The following table gives calculated values for the density of states near the Fermi level and work function of 13 films with (10-10) faces. All values come from LDA calculations performed in VASP 6.6.1. The crystal structures used in these calculations had previously been relaxed with r2SCAN.

```json
[
  {"crystal": "AgPtBi2(10-10)", "crystal structure": "P-3m1", "film": "11.5 Å", "DOS within 0.2 eV of the Fermi level (states/eV per atom)": 0.4, "work function (eV)": 4.34},
  {"crystal": "VMoN2(10-10)", "crystal structure": "P-3m1", "film": "7.2 Å", "DOS within 0.2 eV of the Fermi level (states/eV per atom)": 0.7, "work function (eV)": 4.81},
  {"crystal": "ZrHfC2(10-10)", "crystal structure": "R-3m", "film": "4.7 Å", "DOS within 0.2 eV of the Fermi level (states/eV per atom)": 0.9, "work function (eV)": 4.13},
  {"crystal": "CoS(10-10)", "crystal structure": "NiAs type", "film": "14.3 Å", "DOS within 0.2 eV of the Fermi level (states/eV per atom)": 0.9, "work function (eV)": 5.45},
  {"crystal": "Hf2TiC3(10-10)", "crystal structure": "P-3m1", "film": "11.1 Å", "DOS within 0.2 eV of the Fermi level (states/eV per atom)": 0.4, "work function (eV)": 3.88},
  {"crystal": "PdTe(10-10)", "crystal structure": "NiAs type", "film": "14.4 Å", "DOS within 0.2 eV of the Fermi level (states/eV per atom)": 0.5, "work function (eV)": 5.05},
  {"crystal": "TiMoC2(10-10)", "crystal structure": "R-3m", "film": "5.3 Å", "DOS within 0.2 eV of the Fermi level (states/eV per atom)": 0.6, "work function (eV)": 4.44},
  {"crystal": "LiC6(10-10)", "crystal structure": "P6/mmm", "film": "3.7 Å", "DOS within 0.2 eV of the Fermi level (states/eV per atom)": 0.2, "work function (eV)": 6.38},
  {"crystal": "TiMoN2(10-10)", "crystal structure": "P-3m1", "film": "4.9 Å", "DOS within 0.2 eV of the Fermi level (states/eV per atom)": 0.6, "work function (eV)": 4.64},
  {"crystal": "ThAlRh(10-10)", "crystal structure": "P-62m", "film": "18.4 Å", "DOS within 0.2 eV of the Fermi level (states/eV per atom)": 0.7, "work function (eV)": 3.20},
  {"crystal": "Zr2TaC3(10-10)", "crystal structure": "P-3m1", "film": "8.4 Å", "DOS within 0.2 eV of the Fermi level (states/eV per atom)": 0.4, "work function (eV)": 3.85},
  {"crystal": "HfAl2(10-10)", "crystal structure": "P6_3/mmc", "film": "13.5 Å", "DOS within 0.2 eV of the Fermi level (states/eV per atom)": 0.5, "work function (eV)": 4.09},
  {"crystal": "Ti3Al2Mo(10-10)", "crystal structure": "P-3m1", "film": "15.4 Å", "DOS within 0.2 eV of the Fermi level (states/eV per atom)": 0.7, "work function (eV)": 4.12}
]
```

Of all the entries, LiC6(10-10) shows the largest work function (6.38 eV) and ThAlRh(10-10) the smallest (3.20 eV). No clear relation between the work function and the density of states near the Fermi level appears in this table.